For 12 crystals that contain aluminium, I calculated the density of states near the Fermi level, Fermi velocity and mean nearest-neighbour distance with PBEsol, using GPAW. The values are collected below.

| crystal | structure | DOS within 0.2 eV of the Fermi level (states/eV per atom) | mean Fermi velocity (×10⁵ m/s) | mean nearest-neighbour distance (Å) |
|---|---|---|---|---|
| AlNi | P4/nmm | 0.582 | 4.9 | 2.4072 |
| AlNiCuIr | P4mm | 0.687 | 3.1 | 2.4823 |
| AlNi2Ru | Heusler | 1.409 | 1.5 | 2.5006 |
| AlCoRh | P3m1 | 0.881 | 2.9 | 2.5023 |
| TiAlCoRh | Pmmm | 0.667 | 2.9 | 2.5571 |
| AlInPt | half-Heusler | 0.379 | 10.9 | 2.6643 |
| TiAlAgIr | F-43m | 0.848 | 2.8 | 2.6916 |
| TaAl3 | I4/mmm | 0.159 | 3.5 | 2.7113 |
| NbAl | I4_1/amd | 0.548 | 4.4 | 2.7651 |
| Al3Ag | Cu3Au type | 0.344 | 12.9 | 2.8548 |
| Al3Ag | I4/mmm | 0.329 | 13.3 | 2.8561 |
| AlSb | R-3m | 0.522 | 13.5 | 3.0854 |

As a rule, though not without exceptions, a higher density of states near the Fermi level goes together with a smaller mean nearest-neighbour distance in this table. One departure from the trend: AlSb has a higher density of states near the Fermi level than TaAl3 (0.522 states/eV per atom versus 0.159 states/eV per atom), while its mean nearest-neighbour distance is larger (3.0854 Å versus 2.7113 Å). The mean nearest-neighbour distance ranges from 2.4072 Å for AlNi to 3.0854 Å for AlSb.

Some of the crystals considered exist only on paper, and calculations of this type do not indicate which of them can be made.